For 8 crystals of space group Cmmm that contain nitrogen, the table gives the lattice parameter c, density of states near the Fermi level and mean nearest-neighbour distance, as calculated with PBE in SIESTA 5.4.2.

| crystal | c (Å) | DOS within 0.2 eV of the Fermi level (states/eV per atom) | mean nearest-neighbour distance (Å) |
|---|---|---|---|
| Ti2Nb2CN3 | 3.09 | 0.399 | 2.157 |
| Zr2NbRuN4 | 3.21 | 0.769 | 2.235 |
| TaNb3N4 | 3.13 | 0.469 | 2.202 |
| Zr2TiNbN4 | 3.16 | 0.429 | 2.218 |
| Ti3NbN4 | 3.04 | 0.441 | 2.133 |
| Zr3TiN4 | 3.21 | 0.402 | 2.243 |
| Zr2HfNbN4 | 3.21 | 0.375 | 2.258 |
| TiTaN | 3.08 | 0.550 | 2.082 |

Average lattice parameter c of the 4 crystals that contain zirconium: 3.20 Å. Of the others: 3.08 Å. Crystals with a larger lattice parameter c mostly have a larger mean nearest-neighbour distance as well. This does not hold for TiTaN and Ti3NbN4. The lattice parameter c of TiTaN, 3.08 Å, exceeds the 3.04 Å of Ti3NbN4, but the mean nearest-neighbour distance of TiTaN is smaller: 2.082 Å against 2.133 Å.